The table lists the mean nearest-neighbour distance, work function, density of states near the Fermi level and surface energy of 9 films that contain aluminium, calculated with PBE in VASP.

| crystal | crystal structure | film | mean nearest-neighbour distance (Å) | work function (eV) | DOS within 0.2 eV of the Fermi level (states/eV per atom) | surface energy (J/m²) |
|---|---|---|---|---|---|---|
| Ti2AlC(10-10) | P6_3/mmc | 10.6 Å | 2.26 | 3.723 | 0.710 | 2.6 |
| Al4CuIr(100) | I422 | 6.1 Å | 2.47 | 4.332 | 0.400 | 1.5 |
| Al5Co2Rh3(100) | C2/m | 18.0 Å | 2.49 | 4.505 | 0.400 | 2.2 |
| AlPt(001) | P2_13 | 7.4 Å | 2.55 | 4.549 | 0.351 | 1.4 |
| AlPd(110) | CsCl type | 8.7 Å | 2.60 | 4.756 | 0.405 | 1.2 |
| Nb3Al8(110) | C2/m | 3.5 Å | 2.66 | 4.205 | 0.574 | 1.9 |
| Sc2AlAs3(001) | Immm | 5.7 Å | 2.66 | 3.954 | 0.534 | 1.3 |
| VAlBi(0001) | P3_112 | 7.2 Å | 2.72 | 4.062 | 0.838 | 0.7 |
| TiAl(110) | P4/mmm | 10.0 Å | 2.79 | 4.036 | 0.902 | 1.6 |

Crystals with a higher density of states near the Fermi level tend to have a smaller work function. VAlBi(0001) runs against this trend: its density of states near the Fermi level is higher than that of Sc2AlAs3(001) (0.838 states/eV per atom against 0.534 states/eV per atom), yet its work function, at 4.062 eV, is larger than the 3.954 eV of Sc2AlAs3(001).